Calculations with LDA in Elk 10.4.9 gave the band gaps of 10 crystals that contain strontium, which are listed in the table. The crystal structures had been relaxed with PBEsol before these calculations. Mean atomic masses were taken from the formulas, not from the calculations.

| crystal | structure | band gap (eV) | mean atomic mass (u) |
|---|---|---|---|
| SrCd | CsCl type | 0.0 | 100.0 |
| SrZn2Sb2 | P-3m1 | 0.0 | 92.4 |
| SrTl | CsCl type | 0.0 | 146.0 |
| Sr4As2O | I4/mmm | 1.1 | 73.8 |
| BaSrTi2O6 | P4/mmm | 1.8 | 41.7 |
| SrTiO3 | cubic perovskite | 1.8 | 36.7 |
| SrSe | rock salt | 2.0 | 83.3 |
| SrS | rock salt | 2.2 | 59.8 |
| SrCaO2 | P4/mmm | 3.2 | 39.9 |
| SrHfO3 | cubic perovskite | 3.6 | 62.8 |

Averaged over the 5 crystals that contain oxygen, the band gap was 2.3 eV. For the remaining crystals the mean was 0.8 eV. In most pairs of crystals, the one with the higher mean atomic mass had the smaller band gap. SrHfO3 and SrTiO3 did not fit this. The mean atomic mass of SrHfO3 was higher (62.8 u against 36.7 u), but its band gap, 3.6 eV, was larger than the 1.8 eV of SrTiO3. Since the band gaps were calculated with LDA, they are usually smaller than measured ones.